# Table of point defects in crystals that contain sulfur with their maximum shift of a host atom, defect formation energy and maximum gap near the Fermi level

Here we compare 13 point defects in crystals that contain sulfur by their maximum shift of a host atom, defect formation energy and maximum gap near the Fermi level. All values come from calculations with PBEsol in GPAW.

| crystal | crystal structure | defect | max. shift of a host atom (Å) | defect formation energy (eV) | max. gap near the Fermi level (eV) |
|---|---|---|---|---|---|
| Cd2SeS | P3m1 | Cd interstitial, cell of 37 atoms | 0.16 | 1.813 | 0.3 |
| CdPb4Te4S | R3m | Cd-on-Pb antisite (site 1 of 4), cell of 30 atoms | 0.20 | 0.316 | 0.5 |
| SbAsTe2S | – | S vacancy, sheet, cell of 34 atoms | 0.19 | 1.162 | 0.5 |
| NaS | P6_3/mmc | S-on-Na antisite (site 2 of 2), cell of 32 atoms | 0.35 | 4.457 | 0.7 |
| Zn2CdHgS4 | P3m1 | Cd-on-Hg antisite, cell of 32 atoms | 0.04 | −0.883 | 0.8 |
| SeS | C2 | Se-on-S antisite (site 2 of 2), cell of 24 atoms | 0.06 | −0.141 | 0.9 |
| Al2S3 | R-3c | Al interstitial, cell of 31 atoms | 0.38 | 3.012 | 1.1 |
| Ga2SeS | – | Se vacancy, sheet, cell of 31 atoms | 0.38 | 2.678 | 1.1 |
| Ga4TeSeS2 | – | Ga vacancy (next to 1 Ga, 2 S and 1 Se), sheet, cell of 31 atoms | 1.31 | 2.682 | 1.5 |
| GeSeS | I2_12_12_1 | Se-on-S antisite, cell of 36 atoms | 0.07 | 0.189 | 1.5 |
| Zn3SeS2 | P3m1 | Zn vacancy (site 2 of 6), cell of 35 atoms | 0.12 | 3.624 | 1.6 |
| ZnS | P6_3mc | Zn vacancy (site 3 of 3), cell of 35 atoms | 0.10 | 4.092 | 1.9 |
| Ga6Te2Se3S | – | Te-on-Se antisite (site 1 of 2), sheet, cell of 36 atoms | 0.07 | 0.507 | 2.0 |

Of all entries, the Te-on-Se antisite in Ga6Te2Se3S has the largest maximum gap near the Fermi level, at 2.0 eV, and the Cd interstitial in Cd2SeS the smallest maximum gap near the Fermi level, at 0.3 eV. Knowing the defect formation energy of a crystal in this table tells us little about its maximum gap near the Fermi level. The defects are neutral, and their energies refer to atoms exchanged with the pure elements.